Gap between filled and empty levels, maximum shift of a host atom and defect formation energy across oxygen interstitials, calculated values

The gap between filled and empty levels, maximum shift of a host atom and defect formation energy of 10 oxygen interstitials are tabulated below. I obtained them from calculations with PBEsol, carried out in VASP 6.6.1.

| crystal | crystal structure | defect | gap between filled and empty levels (eV) | max. shift of a host atom (Å) | defect formation energy (eV) |
|---|---|---|---|---|---|
| CsBr | rock salt | O interstitial, cell of 33 atoms | 2.7 | 0.451 | 0.940 |
| SiSn3O8 | Cmmm | O interstitial, cell of 25 atoms | 1.4 | 0.896 | 1.975 |
| LiTaO3 | R3c | O interstitial, cell of 41 atoms | 3.1 | 0.758 | 1.604 |
| Al2SbAs | R3m | O interstitial, cell of 29 atoms | 0.0 | 0.576 | -2.131 |
| KMgF3 | cubic perovskite | O interstitial, cell of 41 atoms | 3.3 | 1.111 | 3.426 |
| ScAl3C3 | P6_3/mmc | O interstitial, cell of 43 atoms | 0.0 | 0.254 | 0.559 |
| YNbGe2O8 | I-4 | O interstitial, cell of 25 atoms | 2.6 | 0.537 | 1.564 |
| ZrHfO4 | I4_1md | O interstitial, cell of 25 atoms | 3.5 | 0.719 | 1.115 |
| MgNi4O8 | R-3m | O interstitial, cell of 27 atoms | 0.0 | 0.165 | 1.217 |
| MgZn2O3 | Cmc2_1 | O interstitial, cell of 25 atoms | 1.6 | 1.016 | 1.491 |

- I see a tendency for the maximum shift of a host atom to follow the defect formation energy: where the defect formation energy is higher, the maximum shift of a host atom is mostly larger too.
- One exception is the O interstitial in MgNi4O8: its defect formation energy is higher than that of the O interstitial in Al2SbAs (1.217 eV against -2.131 eV), yet its maximum shift of a host atom is smaller (0.165 Å against 0.576 Å).
- The 3 crystals that contain magnesium have a mean defect formation energy of 2.045 eV. For the others the mean is 0.804 eV.

All defects here are neutral. Their energies refer to atoms exchanged with the pure elements.